**Band gaps for a set of crystals of space group P-6m2**

For 13 crystals of space group P-6m2, the band gaps were calculated with LDA, using the unnamed plane-wave code, and are given below. The column of mean atomic mass was derived from the formulas alone.

| crystal | band gap (eV) | mean atomic mass (u) |
|---|---|---|
| In2Bi | 0.00 | 146 |
| MoTe2 | 0.83 | 117 |
| WSe2 | 1.07 | 114 |
| WC | 0.00 | 98 |
| TaN | 0.00 | 97 |
| InSe | 0.19 | 97 |
| GaSe | 0.79 | 74 |
| MoS2 | 0.96 | 53 |
| Ti3Al | 0.00 | 43 |
| RbCdCO3F | 1.82 | 40 |
| B2SbN | 0.00 | 39 |
| Ca3Mg | 0.00 | 36 |
| KCdCO3F | 2.04 | 33 |

The 3 crystals that contain carbon had a mean band gap of 1.29 eV, the others one of 0.38 eV. No clear relation between the mean atomic mass and the band gap was seen in this table.